### Table of effective hole mass and band gap for crystals that contain lithium

The following table reports calculated effective hole mass and band gap for 7 crystals that contain lithium. The calculations were made with rSCAN, and Quantum ESPRESSO was used throughout. The crystal structures had previously been relaxed with PBEsol, and these calculations were made on the relaxed structures.

| crystal | structure | hole mass (mₑ) | band gap (eV) |
|---|---|---|---|
| KLiTa2O6 | R32 | 2.04 | 2.671 |
| Li8HfO6 | R-3 | 1.23 | 5.782 |
| CaLiP | P-62m | 0.35 | 1.737 |
| Li3TaNb2O9 | Cm | 1.63 | 3.124 |
| Cs2LiAgCl4 | P4mm | 1.61 | 3.197 |
| NaLiS2 | P3m1 | 1.48 | 1.467 |
| Li8ZrO6 | R-3 | 1.36 | 5.609 |

Within this set of crystals, the effective hole mass shows no evident dependence on the band gap. The effective hole mass ranges from 0.35 mₑ for CaLiP to 2.04 mₑ for KLiTa2O6.